# Point defects in crystals that contain palladium: maximum atomic spin moment and density of states near the Fermi level

The table below lists the maximum atomic spin moment and density of states near the Fermi level of 14 point defects in crystals that contain palladium. All values were calculated with LDA in SIESTA 5.4.2. All calculations start from structures that were relaxed earlier with PBEsol.

| crystal | crystal structure | defect | max. spin moment of an atom (μB) | DOS within 0.4 eV of the Fermi level (states/eV per atom) |
|---|---|---|---|---|
| Fe4Co2NiPd | P4mm | 25% Ru | 2.70 | 1.240 |
| FePd3 | Cu3Au type | 25% Ni | 3.16 | 1.170 |
| Co4PdPt3 | Cmmm | 8.33% Ni | 1.76 | 1.271 |
| Co2Pd | Immm | 25% Ni | 1.77 | 1.109 |
| Fe6Co3Ni2Pd | Cmmm | 16.7% Ru | 2.52 | 1.207 |
| Fe3Ni4Pd3Pt2 | P2/m | 25% Cu | 3.13 | 0.961 |
| CoNiPd | P-3m1 | 12.5% Zn | 1.72 | 1.314 |
| NiPd | R-3m | 12.5% In | 0.65 | 1.406 |
| FePdPb4 | I422 | 25% Cu | 2.52 | 0.658 |
| FePd | NiAs type | Pd vacancy, cell of 35 atoms | 2.90 | 0.937 |
| Ni2Pd | P-3m1 | Pd vacancy, cell of 26 atoms | 0.77 | 1.576 |
| FeNiPdPt | Pmmm | 25% Co | 2.99 | 0.916 |
| Fe2PdPt | Cmmm | 25% Au | 2.83 | 0.794 |
| FeNiPd2 | P2/m | Ni-on-Pd antisite (next to 2 Fe, 4 Ni and 6 Pd), cell of 32 atoms | 2.96 | 1.050 |

Of all crystals in the table, FePd3 with 25% Ni has the largest maximum atomic spin moment, at 3.16 μB, and NiPd with 12.5% In the smallest, at 0.65 μB. In most pairs of crystals, the one with the higher density of states near the Fermi level has the smaller maximum atomic spin moment. The density of states near the Fermi level of FePd3 with 25% Ni is higher than that of FePdPb4 with 25% Cu, 1.170 states/eV per atom compared with 0.658 states/eV per atom, and still its maximum atomic spin moment is larger: 3.16 μB for FePd3 with 25% Ni, 2.52 μB for FePdPb4 with 25% Cu. Averaged over the 9 crystals that contain iron, the maximum atomic spin moment is 2.86 μB, and over the remaining ones it is 1.33 μB.